### Calculated elastic constant C11, longitudinal speed of sound and maximum zone-centre phonon frequency without LO shift for crystals of space group P-6m2

Below you'll find elastic constant C11, longitudinal speed of sound and maximum zone-centre phonon frequency without LO shift of 10 crystals of space group P-6m2, as calculated with PET-OMat-S in UPET. The column for mean atomic mass doesn't depend on the calculations at all, only on the formula.

| crystal | C11 (GPa) | longitudinal speed of sound (km/s) | mean atomic mass (u) | max. phonon at Γ, no LO shift (cm⁻¹) |
|---|---|---|---|---|
| NbMo3N4 | 578.26 | 8.46 | 55 | 621 |
| NbCrN2 | 460.33 | 8.10 | 43 | 620 |
| ZrVN2 | 426.17 | 7.66 | 43 | 665 |
| Zr3W2N5 | 505.26 | 6.94 | 71 | 583 |
| Ta2W3CN4 | 579.62 | 5.91 | 98 | 703 |
| Co3Cu | 294.43 | 5.51 | 60 | 277 |
| ZrHfInC | 239.61 | 4.94 | 99 | 578 |
| CoCu2Ag | 204.69 | 4.53 | 73 | 251 |
| Lu2NiSi3 | 170.66 | 4.51 | 82 | 448 |
| Al9CdFeMo | 135.15 | 4.40 | 42 | 391 |

The highest longitudinal speed of sound in the table belongs to NbMo3N4 at 8.46 km/s, and the lowest to Al9CdFeMo at 4.40 km/s. Crystals with a higher longitudinal speed of sound mostly have a higher elastic constant C11 as well, though not in every case. Compare NbCrN2 with Ta2W3CN4: NbCrN2 has the higher longitudinal speed of sound, 8.10 km/s against 5.91 km/s, while its elastic constant C11 of 460.33 GPa is lower than the 579.62 GPa of Ta2W3CN4. Averaged over the 5 crystals that contain nitrogen, the longitudinal speed of sound is 7.41 km/s, compared with 4.78 km/s for the rest.